### Volume per atom, band gap and density of crystals that contain lithium: calculated values

Calculations with WC in ABINIT gave the volume per atom, band gap and density of 9 crystals that contain lithium, which the table reports. The column of mean atomic mass is derived from the formula alone.

| crystal | volume per atom (Å³) | band gap (eV) | mean atomic mass (u) | density (g/cm³) |
|---|---|---|---|---|
| LiCl (rock salt) | 16.363 | 6.3 | 21 | 2.2 |
| LiI (wurtzite) | 32.010 | 4.3 | 67 | 3.5 |
| LiO (P4_2/mnm) | 9.724 | 3.2 | 11 | 2.0 |
| KLiS (P4/nmm) | 21.176 | 3.1 | 26 | 2.0 |
| Li3As (Fm-3m) | 14.214 | 1.2 | 24 | 2.8 |
| Li6SbAs (P4/nmm) | 15.765 | 0.9 | 30 | 3.1 |
| Li3Sb (Fm-3m) | 17.288 | 0.7 | 36 | 3.4 |
| LiGa2Ru (Heusler) | 13.493 | 0.0 | 62 | 7.6 |
| LiMgPtSn (F-43m) | 16.629 | 0.0 | 86 | 8.6 |

Across the table, the density mostly decreases as the band gap increases. LiI and Li3As depart from this tendency. The band gap of LiI is larger (4.3 eV against 1.2 eV), but its density is higher (3.5 g/cm³ against 2.8 g/cm³).